Table of maximum zone-centre phonon frequency without LO shift and formation energy: crystals of space group Cm

I ran PBE calculations in the unnamed plane-wave code for 11 crystals of space group Cm and collected their maximum zone-centre phonon frequency without LO shift and formation energy in the table below.

```
crystal,"max. phonon at Γ, no LO shift (cm⁻¹)",formation energy (eV/atom)
SiC11,1264.07,0.296
YInB2N4,1242.72,-0.402
Li4GeCS6,932.25,-0.663
Y2GeSnO7,842.19,-2.512
Ge3C,841.15,0.462
W2MoN3,507.44,-0.163
SiSn,401.89,0.176
Ga3As2P,339.32,-0.371
GaIn3P4,326.54,-0.262
MgCdTe2,251.33,-0.667
Na2Au2GePb,177.03,-0.279
```

The maximum zone-centre phonon frequency without LO shift and the formation energy do not appear to be related in any clear way here. Averaged over the 3 crystals that contain carbon, the maximum zone-centre phonon frequency without LO shift is 1012.49 cm⁻¹. For the rest it is 511.06 cm⁻¹.